Here you will find calculated values of the minimum direct gaps for 11 crystals that contain antimony. The calculations were done with PBEsol in VASP. The column with the mean atomic mass is derived from the formula of each crystal rather than calculated.

| crystal | minimum direct gap (eV) | mean atomic mass (u) |
|---|---|---|
| Sr3Sb4 (Fdd2) | 0.32 | 107 |
| LaNiSb (half-Heusler) | 0.82 | 106 |
| AgSbSe2 (P3m1) | 0.46 | 97 |
| Sr4Sb2O (I4/mmm) | 0.99 | 87 |
| Al5In2Sb5P2 (Cm) | 0.41 | 74 |
| Lu3Sb5O12 (I-43m) | 3.02 | 66 |
| TiCdSb2S6 (R3) | 0.89 | 60 |
| SrPbSb4O12 (P-31m) | 2.86 | 54 |
| Al6SbAs3P2 (P31m) | 1.65 | 48 |
| B2SbP (R3m) | 1.50 | 44 |
| Na3SbS3 (R3c) | 2.56 | 41 |

The minimum direct gap and the mean atomic mass tend to run in opposite directions here: a larger minimum direct gap usually comes with a lower mean atomic mass. Lu3Sb5O12 and B2SbP go against this tendency. The minimum direct gap of Lu3Sb5O12 (3.02 eV) is larger than that of B2SbP (1.50 eV), yet its mean atomic mass (66 u) is higher than the mean atomic mass of B2SbP (44 u). Averaged over the 3 crystals that contain oxygen, the minimum direct gap is 2.29 eV. For the remaining crystals the mean is 1.08 eV.

Whether each of these crystals can be made is not something these calculations can show. Some exist only on paper.